## Calculated lattice parameter b, lattice parameter c and formation energy for crystals of space group Cmmm that contain tin

The table below lists the lattice parameter b, lattice parameter c and formation energy of 6 crystals of space group Cmmm that contain tin, all calculated with LAK in VASP 6.6.1.

```
crystal   b (Å)   c (Å)  formation energy (eV/atom)
Co2IrSn3  9.504  4.3117                        0.10
GeSnSe4   9.201  3.8576                        0.02
CoIr2Sn3  9.409  4.3499                       -0.05
GeSnS4    8.621  3.6135                       -0.17
GeSnO4    6.578  3.0658                       -1.92
SnSiO4    6.456  2.9682                       -2.27
```

As a rule, though not in every case, the crystals with a higher formation energy are also those with a larger lattice parameter b. GeSnSe4 and CoIr2Sn3 run against this tendency. Although the formation energy of GeSnSe4 is higher, 0.02 eV/atom as against -0.05 eV/atom, its lattice parameter b (9.201 Å) is smaller than that of CoIr2Sn3 (9.409 Å). Co2IrSn3 stands out with the highest formation energy, 0.10 eV/atom, whereas the lowest value, -2.27 eV/atom, is found for SnSiO4.